### The Drude plasma energy and mean nearest-neighbour distance of selected crystals that contain manganese, as calculated

Each row of the table corresponds to one of 7 crystals that contain manganese and gives its Drude plasma energy and mean nearest-neighbour distance. The values were calculated with PBE using VASP.

| crystal | Drude plasma energy (eV) | mean nearest-neighbour distance (Å) |
|---|---|---|
| VMn (CsCl type) | 4.7 | 2.487 |
| MnPt (P4/mmm) | 5.8 | 2.719 |
| MnPtSn (half-Heusler) | 5.6 | 2.689 |
| MnCo2Sb (Heusler) | 4.9 | 2.606 |
| MnFe2Ni (P2/m) | 5.4 | 2.468 |
| MnCo2Ni (P4mm) | 4.4 | 2.464 |
| MnNi (P4/mmm) | 5.4 | 2.529 |

The mean nearest-neighbour distance is largest for MnPt, with 2.719 Å, and smallest for MnCo2Ni, with 2.464 Å. Across the table, crystals with a higher Drude plasma energy tend to have a larger mean nearest-neighbour distance as well, although the trend is not strict. Set against MnCo2Sb, MnFe2Ni breaks the pattern: with 5.4 eV its Drude plasma energy is higher than the 4.9 eV of MnCo2Sb, but with 2.468 Å its mean nearest-neighbour distance is smaller than the 2.606 Å of MnCo2Sb.